# Results for crystals that contain barium, minimum direct gaps

Here are the calculated minimum direct gaps for 8 crystals that contain barium, obtained with HSE06@PBE in GPAW 26.7.0. The structures used here were relaxed beforehand with PBE. The mean atomic mass is not an output of the calculations but is fixed by the formula.

```
crystal      structure  minimum direct gap (eV)  mean atomic mass (u)
Ba3ZnP2O        P4/mmm                      1.3                 79.33
BaNaHfBiO6       F-43m                      2.8                 64.38
BaI2             P-62m                      3.9                130.38
BaO2            I4/mmm                      4.0                 56.44
Ba2WO5            Pnma                      4.5                 67.31
Ba7CaZr8O24      Pm-3m                      5.0                 52.88
Ba3Zr2HfO9        Cmmm                      5.3                 61.13
BaGeF6            R-3m                      7.9                 40.49
```

On the whole, the mean atomic mass is lower where the minimum direct gap is larger. Compare BaI2 with Ba3ZnP2O: minimum direct gap 3.9 eV against 1.3 eV, mean atomic mass 130.38 u against 79.33 u. The minimum direct gap of BaI2 is larger, and still its mean atomic mass is higher. BaGeF6 has the largest minimum direct gap in the table (7.9 eV). The smallest minimum direct gap belongs to Ba3ZnP2O (1.3 eV). Some of these crystals exist only on paper, and calculations like these do not tell whether all of them can be made.